The table lists 8 crystals of space group P2_1/c that contain selenium with their density and band gap. All values were calculated with PBEsol in VASP 6.6.1.

```json
[
  {"crystal": "VInSe4", "density (g/cm³)": 6.3, "band gap (eV)": 0.000},
  {"crystal": "Pd7Se2", "density (g/cm³)": 10.9, "band gap (eV)": 0.000},
  {"crystal": "CsGaSe3", "density (g/cm³)": 4.6, "band gap (eV)": 1.611},
  {"crystal": "MnSe2O6", "density (g/cm³)": 4.2, "band gap (eV)": 1.272},
  {"crystal": "HfSe2", "density (g/cm³)": 8.4, "band gap (eV)": 0.376},
  {"crystal": "CsBSe3", "density (g/cm³)": 4.5, "band gap (eV)": 1.592},
  {"crystal": "ZrSe2", "density (g/cm³)": 6.1, "band gap (eV)": 0.156},
  {"crystal": "RbSeCF3", "density (g/cm³)": 3.0, "band gap (eV)": 3.745}
]
```

As a rule, a higher density comes with a smaller band gap. The trend is clear but not strict. CsGaSe3 and MnSe2O6 form an exception. The density of CsGaSe3 is 4.6 g/cm³, against 4.2 g/cm³ for MnSe2O6. The band gap of CsGaSe3 is 1.611 eV, which is larger than the 1.272 eV of MnSe2O6. With PBEsol, calculated band gaps usually fall short of measured ones.